**Overview of minimum direct gap and electron affinity in films with (11-20) faces**

All 10 films with (11-20) faces in the table were calculated in SIESTA with LDA, and the minimum direct gap and electron affinity given are the resulting values. Structures were not relaxed in these runs but taken from a prior relaxation with PBE.

<table>
<tr><th>crystal</th><th>crystal structure</th><th>film</th><th>minimum direct gap (eV)</th><th>electron affinity (eV)</th></tr>
<tr><td>BePdF6(11-20)</td><td>R-3</td><td>4.8 Å</td><td>0.52</td><td>9.0</td></tr>
<tr><td>AlGa2As3(11-20)</td><td>P3m1</td><td>6.1 Å</td><td>0.61</td><td>4.9</td></tr>
<tr><td>Ga2In3AsP4(11-20)</td><td>R3m</td><td>6.2 Å</td><td>0.75</td><td>4.7</td></tr>
<tr><td>MgCd2Te3(11-20)</td><td>P3m1</td><td>9.3 Å</td><td>1.69</td><td>4.0</td></tr>
<tr><td>Ga2AsP(11-20)</td><td>R3m</td><td>4.0 Å</td><td>1.92</td><td>3.7</td></tr>
<tr><td>SiGe5(11-20)</td><td>P3m1</td><td>4.0 Å, H-capped</td><td>2.17</td><td>3.2</td></tr>
<tr><td>MgO(11-20)</td><td>P6_3/mmc</td><td>8.8 Å</td><td>3.10</td><td>2.4</td></tr>
<tr><td>NaS(11-20)</td><td>P6_3/mmc</td><td>4.5 Å</td><td>1.78</td><td>2.1</td></tr>
<tr><td>ScAlN2(11-20)</td><td>P3m1</td><td>10.0 Å</td><td>2.37</td><td>2.1</td></tr>
<tr><td>CaIF(11-20)</td><td>P6_3/mmc</td><td>8.3 Å</td><td>3.72</td><td>1.9</td></tr>
</table>

CaIF(11-20) has the largest minimum direct gap in the table, at 3.72 eV, while BePdF6(11-20) has the smallest minimum direct gap, at 0.52 eV. There is a general tendency here: where the minimum direct gap is larger, the electron affinity is usually smaller.

One exception is SiGe5(11-20) against NaS(11-20): SiGe5(11-20) has the larger minimum direct gap (2.17 eV against 1.78 eV), yet its electron affinity is larger, at 3.2 eV compared with 2.1 eV. The mean minimum direct gap is 1.09 eV for the 3 crystals that contain arsenic and 2.19 eV for all the others.